**Band gap, effective electron mass and volume per atom across crystals that contain indium**

For 6 crystals that contain indium, the band gap, effective electron mass and volume per atom were calculated with PBE. The calculations were run in VASP, and the results are collected in the table below.

```
crystal      structure  band gap (eV)  electron mass (mₑ)  volume per atom (Å³)
Sc2AlIn3N6        Fmmm           0.68                0.12                11.891
HfIn2SiO7           Cm           2.64                0.42                13.992
TaInSn2O6       P4/mmm           1.58                0.26                14.064
Cs2KInF6         Fm-3m           5.47                0.57                21.036
Al2In3AsP4          Cm           1.07                0.09                24.583
Ga4In4As3P5         P1           0.30                0.03                24.625
```

The band gap and the effective electron mass tend to increase together. The tendency does not hold for Al2In3AsP4 and Sc2AlIn3N6: Al2In3AsP4 has the larger band gap, 1.07 eV against 0.68 eV, but a smaller effective electron mass, 0.09 mₑ against 0.12 mₑ. The band gap ranges from 0.30 eV for Ga4In4As3P5 to 5.47 eV for Cs2KInF6.